Crystals that contain scandium: Poisson's ratio and minimum optical phonon frequency

We calculated the Poisson's ratio and minimum optical phonon frequency of 7 crystals that contain scandium with PBEsol, using the unnamed plane-wave code, and collect the values below.

```
crystal    structure  Poisson's ratio  min. optical phonon at Γ (cm⁻¹)
ScTl3C3     P6_3/mmc             0.30                           -172.0
ScGa3C3     P6_3/mmc             0.19                             75.1
Sc3O          P6_322             0.26                            149.1
ScWO4           Cmmm             0.32                            115.1
La2ScInO6     P2_1/c             0.31                             79.1
Lu2ScAlO6       C2/m             0.33                            -69.0
ScIn3C3     P6_3/mmc             0.25                             50.8
```

The Poisson's ratio is highest for Lu2ScAlO6 at 0.33 and lowest for ScGa3C3 at 0.19. In these data, the Poisson's ratio does not follow the minimum optical phonon frequency in any clear way. Among the 4 crystals that contain oxygen, the Poisson's ratio averages 0.30. Outside this group the average is 0.25. Going down the group in the series ScGa3C3 0.19, ScIn3C3 0.25, ScTl3C3 0.30, the Poisson's ratio increases at every step.

In the phonon table, imaginary frequencies are written as negative numbers. Their presence means that this form of the structure is not stable.